# Computed surface energy and mean nearest-neighbour distance of films that contain antimony

The table below covers 11 films that contain antimony. Its columns give the surface energy and mean nearest-neighbour distance. None of these values was measured. They come from SevenNet-0 calculations in SevenNet.

\begin{tabular}{lrrrr}
\hline
crystal & crystal structure & film & surface energy (J/m²) & mean nearest-neighbour distance (Å) \\
\hline
B2SbP(11-20) & P3m1 & 8.7 Å & 0.60 & 2.01 \\
Sr4Sb2O(100) & I4/mmm & 5.0 Å & 0.46 & 2.79 \\
Al2Ga3Sb5(11-20) & R3m & 4.4 Å & 0.32 & 2.64 \\
CrSb2(010) & Pnnm & 6.9 Å & 0.62 & 2.65 \\
Al2Ga3Sb4As(100) & Imm2 & 4.3 Å & 0.34 & 2.58 \\
GaAlSb2(010) & Pmc2\_1 & 7.6 Å & 0.41 & 2.64 \\
In3SbAsP(100) & Imm2 & 8.9 Å & 0.36 & 2.65 \\
ZnInNiSb(11-20) & P3m1 & 8.5 Å & 0.54 & 2.52 \\
Al2InBSb4(11-20) & R3m & 10.5 Å & 0.19 & 2.54 \\
PtSb(11-20) & NiAs type & 6.3 Å & 0.66 & 2.68 \\
InSb(11-20) & wurtzite & 7.0 Å & 0.29 & 2.83 \\
\hline
\end{tabular}

There is no clear link between the surface energy and the mean nearest-neighbour distance here. Among the crystals that contain aluminium, 4 in all, the mean surface energy is 0.32 J/m². Among the others it is 0.50 J/m². The highest surface energy belongs to PtSb(11-20) (0.66 J/m²). The lowest surface energy belongs to Al2InBSb4(11-20) (0.19 J/m²).